**Crystals of three elements: densities of states at the Fermi level**

Here we collect the densities of states at the Fermi level of 7 crystals of three elements. The values come from calculations with RPBE, run in GPAW. These calculations start from structures relaxed beforehand with PBE. The mean atomic mass comes from the chemical formula, not from the calculations.

```
crystal         DOS at the Fermi level (states/eV per atom)  mean atomic mass (u)
NbBiSe4 (Cmmm)                                        0.240                 103.0
NbSbSe4 (Cmmm)                                        0.321                  88.4
LaAgO2 (P-6m2)                                        0.024                  69.7
NbAsSe4 (Cmmm)                                        0.261                  80.6
MnWSb2 (P-3m1)                                        1.363                 120.6
NbPSe4 (Cmmm)                                         0.379                  73.3
VWSb2 (P-3m1)                                         0.793                 119.6
```

In this table, the density of states at the Fermi level of MnWSb2 is the highest, at 1.363 states/eV per atom. That of LaAgO2 is the lowest, at 0.024 states/eV per atom. In most cases, a higher mean atomic mass comes with a higher density of states at the Fermi level. NbBiSe4 and NbPSe4 break the pattern. The mean atomic mass is 103.0 u for NbBiSe4 and 73.3 u for NbPSe4. The density of states at the Fermi level is 0.240 states/eV per atom for NbBiSe4 and 0.379 states/eV per atom for NbPSe4, so that of NbBiSe4 is lower. Among these crystals, 3 contain antimony. Their mean density of states at the Fermi level is 0.826 states/eV per atom. For the rest it is 0.226 states/eV per atom. The mean atomic mass of MnWSb2 (120.6 u) is close to that of VWSb2 (119.6 u). The density of states at the Fermi level is not. It is 1.363 states/eV per atom for MnWSb2 and 0.793 states/eV per atom for VWSb2.